Films with (110) faces that contain carbon: electron affinity, minimum direct gap and ionisation energy

Here are 12 films with (110) faces that contain carbon, each with its electron affinity, minimum direct gap and ionisation energy. None of these numbers is measured. They come from PBEsol calculations that I ran in GPAW.

| crystal | crystal structure | film | electron affinity (eV) | minimum direct gap (eV) | ionisation energy (eV) |
|---|---|---|---|---|---|
| C(110) | diamond | 13.8 Å, H-capped | 0.964 | 2.021 | 2.98 |
| HfC(110) | zinc blende | 7.1 Å | 3.075 | 0.369 | 3.41 |
| TiC(110) | zinc blende | 6.7 Å | 3.461 | 0.552 | 3.81 |
| SnC(110) | zinc blende | 10.7 Å, H-capped | 2.801 | 1.664 | 4.47 |
| NaC(110) | I4_1/acd | 4.8 Å | 0.831 | 3.837 | 4.64 |
| Si3GeC2(110) | C222_1 | 13.6 Å | 4.248 | 0.643 | 4.77 |
| Si2GeC(110) | I-42d | 3.5 Å | 4.300 | 1.044 | 4.98 |
| BPC2(110) | – | 11 Å, B at the surface | 4.685 | 0.402 | 5.06 |
| SiC(110) | zinc blende | 12.3 Å, H-capped | 3.377 | 1.694 | 5.06 |
| CdCN2(110) | I-42d | 3.4 Å | 2.950 | 3.163 | 5.47 |
| BC2N(110) | P222_1 | 5.1 Å | 4.327 | 1.567 | 5.68 |
| SiCO4(110) | C222_1 | 4.4 Å | 2.318 | 6.376 | 8.55 |

- The minimum direct gaps range from 0.369 eV for HfC(110) up to 6.376 eV for SiCO4(110).
- Crystals with a larger minimum direct gap mostly turn out to have a smaller electron affinity.
- The tendency does not hold for BC2N(110) compared with HfC(110). Although the minimum direct gap of BC2N(110) is larger (1.567 eV against 0.369 eV), its electron affinity, 4.327 eV, is larger than the 3.075 eV of HfC(110).